For this entry we calculated the density, minimum direct gap and mean nearest-neighbour distance of 9 crystals with the rock-salt structure, using PBE+D3(BJ) as implemented in CP2K 2026.2. The mean atomic mass is not a calculated result. It follows directly from the formula.

```
crystal  mean atomic mass (u)  density (g/cm³)  minimum direct gap (eV)  mean nearest-neighbour distance (Å)
CsH                     66.96            3.469                     2.29                                 3.18
MgSe                    51.64            4.175                     2.39                                 2.74
AgI                    117.39            7.081                     2.51                                 3.02
AgBr                    93.89            6.501                     2.58                                 2.88
RbH                     43.24            2.732                     2.91                                 2.97
KH                      20.05            1.534                     3.46                                 2.79
CsI                    129.91            3.751                     3.95                                 3.86
NaH                     12.00            1.514                     4.79                                 2.36
NaCl                    29.22            2.202                     5.14                                 2.80
```

Where the mean nearest-neighbour distance is larger, the mean atomic mass is usually higher too. Take NaCl (mean nearest-neighbour distance 2.80 Å, mean atomic mass 29.22 u) and MgSe (mean nearest-neighbour distance 2.74 Å, mean atomic mass 51.64 u). The first has the larger mean nearest-neighbour distance, but its mean atomic mass is lower, which goes against the trend. Although AgI and RbH are close in mean nearest-neighbour distance (3.02 Å and 2.97 Å), they are well apart in mean atomic mass (117.39 u and 43.24 u).